### Values of elastic constant C12 and elastic constant C13 for crystals that contain lead

Each row holds one of 20 crystals that contain lead. The columns give elastic constant C12 and elastic constant C13. The values come from calculations with PBEsol in Quantum ESPRESSO.

| crystal | C12 (GPa) | C13 (GPa) |
|---|---|---|
| ZnPbP2 (P-4m2) | 33 | 50.01 |
| TiPbS3 (P4mm) | 47 | 28.66 |
| WPbO4 (I4_1/a) | 73 | 53.45 |
| Si4PbC5 (I-4) | 92 | 123.84 |
| CdPb2S3 (P-3m1) | 52 | 53.55 |
| RhPb (P6/mmm) | 102 | 75.68 |
| Si3PbC4 (P3m1) | 96 | 60.79 |
| CsPbBrCl2 (P4/mmm) | 8 | 7.01 |
| BaPb2As2 (P-3m1) | 51 | 25.98 |
| Pb6SeS5 (P-3m1) | 31 | 46.25 |
| MgPb3S4 (R-3m) | 41 | 48.69 |
| ZrTiPb2O6 (P4/mmm) | 136 | 105.76 |
| Ca2PbN2 (I4/mmm) | 45 | 39.76 |
| PbO (P4_2/mmc) | 17 | 56.98 |
| Pb2ClF3 (R3m) | 36 | 31.51 |
| PbSnS2 (R-3m) | 30 | 47.06 |
| MoPbO4 (I4_1/a) | 70 | 54.30 |
| SnPb2S3 (P-3m1) | 31 | 46.80 |
| LaAlPbO4 (I4mm) | 103 | 120.22 |
| BaHf2PbO6 (P4/mmm) | 94 | 90.14 |

The elastic constant C13 is highest for Si4PbC5 (123.84 GPa). It is lowest for CsPbBrCl2 (7.01 GPa). In most pairs of crystals, the one with the higher elastic constant C12 also has the higher elastic constant C13.

Compare BaPb2As2 with PbO. The elastic constant C12 of BaPb2As2 is higher: 51 GPa against 17 GPa. The elastic constant C13 of BaPb2As2 is lower: 25.98 GPa against 56.98 GPa. The 6 crystals that contain oxygen have a mean elastic constant C13 of 80.14 GPa. For the others the mean is 48.97 GPa.